**Work function and density of states near the Fermi level for a set of films with (10-10) faces**

Calculations with MS2 in GPAW provided the work function and density of states near the Fermi level of 7 films with (10-10) faces, which are summarized in the table below. The geometries were taken from an earlier relaxation with PBE.

| crystal | crystal structure | film | work function (eV) | DOS within 0.2 eV of the Fermi level (states/eV per atom) |
|---|---|---|---|---|
| Hf2TiCN2(10-10) | P-3m1 | 8.3 Å | 3.7 | 0.42 |
| HfN(10-10) | NiAs type | 10.9 Å | 3.8 | 0.38 |
| ZrAl2(10-10) | P6_3/mmc | 4.6 Å | 3.8 | 0.82 |
| TaNb3V2N6(10-10) | P-62m | 13.0 Å | 4.2 | 0.43 |
| Al(10-10) | – | 7 Å, Al at the surface | 4.2 | 0.44 |
| VP(10-10) | NiAs type | 13.6 Å | 4.8 | 0.83 |
| GaSe(10-10) | NiAs type | 13.1 Å | 4.9 | 0.34 |

No clear connection between the density of states near the Fermi level and the work function can be seen in these data. The mean density of states near the Fermi level is 0.61 states/eV per atom for the crystals outside the group of 3 that contain nitrogen, and 0.41 states/eV per atom within that group. Of all entries, GaSe(10-10) shows the lowest density of states near the Fermi level, 0.34 states/eV per atom, and VP(10-10) the highest, 0.83 states/eV per atom. ZrAl2(10-10) and VP(10-10) have nearly the same density of states near the Fermi level (0.82 states/eV per atom and 0.83 states/eV per atom), but their work function differs clearly: 3.8 eV against 4.8 eV.